Calculated volume per atom and density of crystals that contain boron

Listed below are 11 crystals that contain boron, each with its volume per atom and density as calculated with revTPSS in VASP 6.6.1.

\begin{tabular}{lrrr}
\hline
crystal & structure & volume per atom (Å³) & density (g/cm³) \\
\hline
Fe2CoNiB4 & Pm & 7.7 & 7.4 \\
AlIn2BO6 & R32 & 11.5 & 5.2 \\
InB3P4 & P-43m & 14.8 & 3.8 \\
Sc3SnB & Pm-3m & 19.8 & 4.4 \\
ScBO3 & R-3c & 10.2 & 3.4 \\
YB6 & Pm-3m & 9.7 & 3.8 \\
BSbO4 & P6\_422 & 14.8 & 3.7 \\
Sc3PbB & Pm-3m & 20.2 & 5.8 \\
CrB4 & Pnnm & 7.2 & 4.4 \\
AlBSb2 & P-4m2 & 23.5 & 5.0 \\
MnFe7B4 & Cmm2 & 8.8 & 7.7 \\
\hline
\end{tabular}

No clear connection between the volume per atom and the density appears in these data. Dividing the mean atomic mass by the volume per atom gives the density. If the mass is in u and the volume in Å³, the ratio must be multiplied by 1.6605 to obtain g/cm³.